Below you'll find 8 crystals of space group Aem2 with their density and lattice parameter a. These are calculated values. The method was PET-MAD-S 1.6+D3(BJ), run in UPET.

```
crystal	density (g/cm³)	a (Å)
Bi2SeO5	7.6	11.343
GaInHgTe4	6.4	8.691
In2CuAgSe4	5.8	8.319
In2CdSe4	5.5	8.310
MgAg2SnTe4	5.5	9.152
ZnIn2Se4	5.4	8.065
Ga2HgS4	5.0	7.785
Al4SbAs2P	3.6	8.095
```

Bi2SeO5 has the largest lattice parameter a in the table, at 11.343 Å. Ga2HgS4 has the smallest, at 7.785 Å. Crystals with a higher density mostly have a larger lattice parameter a as well. It is a tendency, not a strict rule. In2CuAgSe4 is one case that doesn't fit. Its density of 5.8 g/cm³ is higher than the 5.5 g/cm³ of MgAg2SnTe4. Its lattice parameter a of 8.319 Å is smaller than the 9.152 Å of MgAg2SnTe4.